Formation energy and volume per atom for a set of crystals of four elements

Listed below are 12 crystals of four elements. For each, the formation energy and volume per atom were obtained by calculation with rev-vdW-DF2 in CP2K.

\begin{tabular}{lrrr}
\hline
crystal & structure & formation energy (eV/atom) & volume per atom (Å³) \\
\hline
Zr4HfSn3S16 & C2/m & -1.2390 & 22.76 \\
ZrPtSe2S2 & P-3m1 & -0.9328 & 21.79 \\
HfSnSe2S2 & P2/m & -0.9093 & 24.60 \\
ReMo3Se2S6 & P3m1 & -0.8323 & 18.37 \\
TiNb2MoSe8 & Pmm2 & -0.8274 & 21.98 \\
WMoTeS3 & P3m1 & -0.7536 & 19.94 \\
ReW3Se4S4 & P3m1 & -0.6348 & 19.27 \\
Tl2SnAs2S6 & P-3 & -0.4120 & 26.18 \\
WSnSeS3 & P3m1 & -0.3787 & 21.05 \\
PtWSe2S2 & C2/m & -0.3252 & 20.87 \\
Ge4SnTe4Se & R3m & -0.2131 & 28.91 \\
Hg3SnTeS3 & Pmm2 & -0.1649 & 24.31 \\
\hline
\end{tabular}

The formation energy ranges from -1.2390 eV/atom for Zr4HfSn3S16 to -0.1649 eV/atom for Hg3SnTeS3. Within this table, the volume per atom and the formation energy show no clear relation. With almost equal volume per atom, at 24.60 Å³ for HfSnSe2S2 and 24.31 Å³ for Hg3SnTeS3, the two crystals differ distinctly in formation energy, at -0.9093 eV/atom and -0.1649 eV/atom respectively.